The table below lists the minimum optical phonon frequency and volume per atom of 8 crystals that contain osmium, as calculated with PBEsol in GPAW.

```
crystal  structure  min. optical phonon at Γ (cm⁻¹)  volume per atom (Å³)
OsSe2         Pnnm                              110                 18.17
LuYMgOs      F-43m                               93                 20.63
LuYCuOs      F-43m                              104                 18.78
LuYZnOs      F-43m                               97                 19.39
OsB2      P6_3/mmc                              133                  8.93
OsGe         P2_13                               96                 14.51
LuYAgOs      F-43m                               96                 19.93
Ca2OsH6      Fm-3m                              174                 10.14
```

The largest volume per atom in this set belongs to LuYMgOs (20.63 Å³), and the smallest volume per atom belongs to OsB2 (8.93 Å³). Across the table, crystals with a larger volume per atom mostly have a lower minimum optical phonon frequency, although the link is not strict.

The comparison between LuYCuOs and OsGe departs from this pattern, since LuYCuOs has the larger volume per atom, 18.78 Å³ against 14.51 Å³, while its minimum optical phonon frequency is higher, 104 cm⁻¹ against 96 cm⁻¹. The 4 crystals that contain lutetium have a mean volume per atom of 19.68 Å³, while the remaining crystals average 12.94 Å³.